# Calculated band gap, ionisation energy and electron affinity for sheets that contain iodine

I calculated the band gap, ionisation energy and electron affinity of 6 sheets that contain iodine with PBE+D3, using Quantum ESPRESSO 7.5, and collected the results in the following table. The crystal structures used here had been relaxed beforehand with PBE+D3(BJ).

\begin{tabular}{lrrrr}
\hline
crystal & form & band gap (eV) & ionisation energy (eV) & electron affinity (eV) \\
\hline
LaIO & 2 layers & 3.34 & 6.462 & 3.12 \\
MgPb3I8 & 2 layers & 2.52 & 6.097 & 3.57 \\
BiSbI6 & 2 layers & 2.21 & 6.135 & 3.92 \\
BiI3 & 2 layers & 2.45 & 6.379 & 3.93 \\
CdI2 & 3 layers & 2.28 & 6.229 & 3.95 \\
CdGeI4 & 3 layers & 1.86 & 5.824 & 3.97 \\
\hline
\end{tabular}

The highest ionisation energy in the table was found for LaIO, at 6.462 eV, while the lowest ionisation energy was that of CdGeI4, at 5.824 eV. I found that a larger band gap usually went together with a higher ionisation energy. The trend was broken by MgPb3I8 and CdI2: although the band gap of MgPb3I8 (2.52 eV) was larger than that of CdI2 (2.28 eV), its ionisation energy (6.097 eV) was lower than that of CdI2 (6.229 eV).